# Record of elastic constant C44 and Poisson's ratio for crystals that contain tungsten

This entry records the elastic constant C44 and Poisson's ratio of 15 crystals that contain tungsten. The values came from PBEsol calculations run in Quantum ESPRESSO 7.5.

| crystal | C44 (GPa) | Poisson's ratio |
|---|---|---|
| TaW7 (Pm-3) | 84.24 | 0.318 |
| WO3 (P6/mmm) | 59.44 | 0.241 |
| Ba2MgWO6 (Fm-3m) | 94.25 | 0.251 |
| CaWO4 (I4_1/a) | 28.46 | 0.330 |
| WSi (WC type) | 211.51 | 0.283 |
| TaWC (P3m1) | 164.61 | 0.258 |
| WC (WC type) | 322.30 | 0.209 |
| ZnWPb2O6 (Fm-3m) | 51.89 | 0.359 |
| Ba2MgWSe6 (Fm-3m) | 15.88 | 0.373 |
| CaWO4 (I4_1/amd) | 21.45 | 0.346 |
| ReW (CsCl type) | 177.15 | 0.320 |
| NbW2 (I4/mmm) | 111.98 | 0.305 |
| PtWGe2 (Heusler) | 61.03 | 0.331 |
| RuWSi2 (Heusler) | 57.15 | 0.373 |
| Ba2MgWS6 (Fm-3m) | 25.52 | 0.333 |

The elastic constant C44 ranged from 15.88 GPa for Ba2MgWSe6 up to 322.30 GPa for WC. A higher Poisson's ratio tended to go with a lower elastic constant C44 in this table. ReW and WO3 were one exception. Although ReW had the higher Poisson's ratio (0.320, against 0.241 for WO3), its elastic constant C44 of 177.15 GPa was higher than the 59.44 GPa of WO3. Down the group, step by step, the elastic constant C44 went down without exception: Ba2MgWO6 94.25 GPa, Ba2MgWS6 25.52 GPa, Ba2MgWSe6 15.88 GPa.